Calculated effective hole mass and effective electron mass (method PBEsol, code VASP) are tabulated for 7 crystals of space group Fmm2 that contain nitrogen.

```
crystal       hole mass (mₑ)  electron mass (mₑ)
Rb2Ti2Ag2PN3           0.964                0.50
Rb2Ti2Cu2PN3           0.998                0.89
Al8SbAs4PN2            0.261                0.12
Y3GeN3O2               0.939                0.66
Cs2Zr2Au2PN3           0.335                0.29
Y2Sc4GaInN8            0.372                0.26
La3GeN3O2              1.099                0.81
```

Where the effective electron mass is larger, the effective hole mass is usually larger too. Rb2Ti2Cu2PN3 has a larger effective electron mass than La3GeN3O2, 0.89 mₑ against 0.81 mₑ, but a smaller effective hole mass, 0.998 mₑ against 1.099 mₑ. This runs against the trend.